### Comparing electron affinity, minimum direct gap and ionisation energy across films with (11-20) faces

For 10 films with (11-20) faces, the electron affinity, minimum direct gap and ionisation energy were calculated with rev-vdW-DF2. The calculations were done in VASP. The table shows the results. These calculations start from structures that had already been relaxed with PBEsol.

| crystal | crystal structure | film | electron affinity (eV) | minimum direct gap (eV) | ionisation energy (eV) |
|---|---|---|---|---|---|
| ScAlN2(11-20) | R-3m | 9.1 Å | 3.097 | 1.225 | 4.0 |
| Si3Ge(11-20) | R3m | 7.8 Å, H-capped | 3.640 | 1.208 | 4.8 |
| SnGeSiC(11-20) | P3m1 | 7.4 Å | 4.468 | 0.254 | 4.7 |
| KYF4(11-20) | R-3m | 7.9 Å | 1.726 | 6.112 | 7.8 |
| Si2GeC(11-20) | P3m1 | 7.0 Å | 4.561 | 0.456 | 4.9 |
| SnPbSeS(11-20) | R3m | 8.4 Å | 3.767 | 1.005 | 4.6 |
| Pb2SeS(11-20) | R-3m | 8.5 Å | 3.703 | 1.188 | 4.8 |
| LiAlS2(11-20) | P3m1 | 11.3 Å | 3.792 | 2.413 | 6.2 |
| Al4C3(11-20) | R-3m | 5.0 Å | 4.574 | 0.429 | 4.8 |
| AlInSbP(11-20) | R3m | 10.5 Å | 4.532 | 0.744 | 4.9 |

Al4C3(11-20) has an electron affinity of 4.574 eV. This is the largest electron affinity in the table. KYF4(11-20) has the smallest electron affinity, at 1.726 eV. The electron affinity and the minimum direct gap seem to move in opposite directions. There may be exceptions to this. The trend does not hold for Si2GeC(11-20) and SnGeSiC(11-20). Si2GeC(11-20) has an electron affinity of 4.561 eV, while SnGeSiC(11-20) has 4.468 eV. However, Si2GeC(11-20) has a minimum direct gap of 0.456 eV, which is larger than the 0.254 eV of SnGeSiC(11-20). LiAlS2(11-20) and Si3Ge(11-20) are another exception. LiAlS2(11-20) has the larger electron affinity, with 3.792 eV against 3.640 eV. Still, its minimum direct gap of 2.413 eV is larger than the 1.208 eV of Si3Ge(11-20). The 3 crystals that contain carbon have a mean electron affinity of 4.534 eV. The other crystals have a mean electron affinity of 3.465 eV.